Computed volume per atom, degree of spin polarisation near the Fermi level and maximum atomic spin moment for crystals with the cubic perovskite structure

Below are volume per atom, degree of spin polarisation near the Fermi level and maximum atomic spin moment of 17 crystals with the cubic perovskite structure. The values come from r2SCAN calculations run in VASP. Atomic masses were taken from the formulas. They are not calculation output.

```
crystal,volume per atom (Å³),degree of spin polarisation (%),mean atomic mass (u),max. spin moment of an atom (μB)
SrVO3,11.38,93,37.31,1.0
BaVO3,12.22,100,47.25,1.1
CaRuO3,11.86,66,37.83,1.5
RuPbO3,12.42,51,71.25,1.6
CsTiF3,16.06,100,47.55,1.7
PrGaO3,11.41,100,51.73,1.9
VAlO3,9.28,100,25.18,2.2
NdGaO3,11.34,100,52.39,2.7
TiVO3,11.08,100,29.36,2.8
KCoF3,13.13,100,31.01,2.8
GaFeO3,10.28,23,34.71,3.0
CaFeO3,10.58,12,28.78,3.2
CsMoF3,18.25,100,57.17,3.5
BaFeO3,12.24,71,48.23,3.5
BiFeO3,11.59,44,62.56,3.6
KFeF3,13.67,100,30.39,3.7
LaMnO3,11.85,100,48.37,3.7
```

Mean maximum atomic spin moment: 3.4 μB for the 5 crystals that contain iron, 2.2 μB for the rest. Sorting by maximum atomic spin moment gives no recognisable pattern in volume per atom.